For 14 crystals that contain phosphorus, the band gap, density and density of states near the Fermi level were calculated with MS2, using VASP, and the results are collected in the following table.

```
crystal    structure  band gap (eV)  density (g/cm³)  DOS within 0.2 eV of the Fermi level (states/eV per atom)
Ga4Sb2PN         R3m            0.0            5.427                                                       0.15
InP        rock salt            0.0            5.901                                                       0.50
AlSbP2           R3m            0.0            3.311                                                       0.06
TaW2MoP4        Amm2            0.0           10.924                                                       0.37
InP          WC type            0.0            5.705                                                       0.44
Nb4P2O         P-6m2            0.0            6.827                                                       0.42
NbP        NiAs type            0.0            6.335                                                       0.65
Li2PbBiP        P4mm            0.0            6.392                                                       0.39
Al2B2PN3        Pmm2            0.0            3.257                                                       0.16
InP        NiAs type            0.0            5.836                                                       0.31
BP         rock salt            0.0            3.549                                                       0.36
BaRh2P2       I4/mmm            0.0            6.893                                                       0.53
Al2In2PN3       Pmm2            0.0            4.983                                                       0.07
SrRh2P2       I4/mmm            0.0            6.449                                                       0.44
```

At one end of the range lies TaW2MoP4, whose density of 10.924 g/cm³ is the highest in the table. At the other end lies Al2B2PN3, with 3.257 g/cm³. The density of states near the Fermi level and the density are seen to rise together in most cases, so that crystals with a higher density of states near the Fermi level tend to show a higher density.

The trend does not hold for InP (rock salt) and TaW2MoP4: although InP (rock salt) has the higher density of states near the Fermi level of the two (0.50 states/eV per atom against 0.37 states/eV per atom), its density of 5.901 g/cm³ is lower than the 10.924 g/cm³ of TaW2MoP4. The table may be divided into the 3 crystals that contain aluminium and the others. The mean density is 3.850 g/cm³ in the first group and 6.385 g/cm³ in the second.